For 9 crystals of space group P-4m2, I calculated the minimum direct gaps with PBE+D3(BJ), using GPAW 26.7.0. The values are collected below. The mean atomic mass is not a result of the calculations. It follows directly from the formula.

| crystal | mean atomic mass (u) | minimum direct gap (eV) |
|---|---|---|
| MgHgCl4 | 61 | 2.437 |
| MgHgBr4 | 91 | 2.059 |
| LiAlCl4 | 29 | 1.830 |
| MgHgI4 | 122 | 1.805 |
| ZrSO | 46 | 1.489 |
| HgIBr | 136 | 0.931 |
| ZnCdSe2 | 84 | 0.824 |
| SnSO | 56 | 0.703 |
| Al2SbP | 52 | 0.630 |

- Al2SbP shows the smallest minimum direct gap (0.630 eV), and MgHgCl4 the largest (2.437 eV).
- I see no clear relation between the mean atomic mass and the minimum direct gap in this table.
- The 3 crystals that contain magnesium have a mean minimum direct gap of 2.100 eV, against 1.068 eV for the others.
- Going down the group in the series MgHgCl4 2.437 eV, MgHgBr4 2.059 eV, MgHgI4 1.805 eV, the minimum direct gap decreases at every step.